**Computed entropy at 298 K, elastic constant C13, maximum zone-centre phonon frequency without LO shift and elastic constant C44 for a set of crystals that contain zirconium**

For each of 13 crystals that contain zirconium, we calculated the entropy at 298 K, elastic constant C13, maximum zone-centre phonon frequency without LO shift and elastic constant C44 with PET-OMAD-S, using UPET, and the results are collected in the table below.

```
crystal   structure  entropy at 298 K (J/(K·mol of atoms))  C13 (GPa)  max. phonon at Γ, no LO shift (cm⁻¹)  C44 (GPa)
ZrAu2        I4/mmm                                   42.5      117.5                                   176      63.53
Zr2Fe        I4/mcm                                   36.9       77.9                                   203      16.19
ZrHfGe2      P4/mmm                                   32.8       28.5                                   252      27.90
ZrIrSi3        I4mm                                   30.5      124.1                                   480      38.24
ZrFe2Si2     I4/mmm                                   23.4      146.3                                   464      96.31
ZrSiS        P4/nmm                                   23.2       73.9                                   358      78.53
ZrTaN2        P-3m1                                   20.5      183.4                                   716     177.94
ZrHf2C2N       I4mm                                   20.0       86.8                                   615     133.67
ZrTiO4     I4_1/amd                                   19.0      132.0                                   892      32.57
Zr2HfC3      I4/mmm                                   19.0       90.5                                   598     114.50
ZrGeO4       I4_1/a                                   16.2      133.0                                   760      73.63
ZrSiO4     I4_1/amd                                   14.5      144.3                                   986     101.38
ZrSiO4       I4_1/a                                   13.4      147.9                                   867      91.39
```

Crystals with a higher maximum zone-centre phonon frequency without LO shift tend to have a lower entropy at 298 K, although the trend is not strict. ZrIrSi3 and ZrSiS are an example that does not fit. Although the maximum zone-centre phonon frequency without LO shift of ZrIrSi3 is higher (480 cm⁻¹, versus 358 cm⁻¹ for ZrSiS), its entropy at 298 K is higher (30.5 J/(K·mol of atoms), versus 23.2 J/(K·mol of atoms)). The mean entropy at 298 K is 15.8 J/(K·mol of atoms) for the 4 crystals that contain oxygen and 27.6 J/(K·mol of atoms) for all other crystals in the table.